## Results for crystals of space group Pa-3: density and mean nearest-neighbour distance

We calculated the density and mean nearest-neighbour distance of 11 crystals of space group Pa-3. The calculations used CHGNet 0.3.0 and were run in the chgnet package. The formula alone gives the mean atomic mass. No calculation was needed for it.

```
crystal	density (g/cm³)	mean nearest-neighbour distance (Å)	mean atomic mass (u)
ReTe2	10.344	2.6864	147.14
PdSb2	8.203	2.7193	116.65
PdSe2	7.256	2.5555	88.12
SnO2	7.227	2.1128	50.24
InN	7.077	2.1485	64.41
InAs	5.825	2.6534	94.87
GeSe2	5.476	2.5903	76.86
MgTe2	5.128	2.8424	93.17
InP	5.050	2.5476	72.90
CoS2	4.931	2.1997	41.02
VS2	3.940	2.2403	38.35
```

The mean nearest-neighbour distance ranges from 2.1128 Å for SnO2 to 2.8424 Å for MgTe2. In general, a larger mean nearest-neighbour distance goes with a higher mean atomic mass. MgTe2 and ReTe2 go against this. MgTe2 has a larger mean nearest-neighbour distance (2.8424 Å against 2.6864 Å), yet its mean atomic mass is lower (93.17 u against 147.14 u). Only one element differs along InN 2.1485 Å, InP 2.5476 Å, InAs 2.6534 Å, each time one row further down the group. Each step raises the mean nearest-neighbour distance.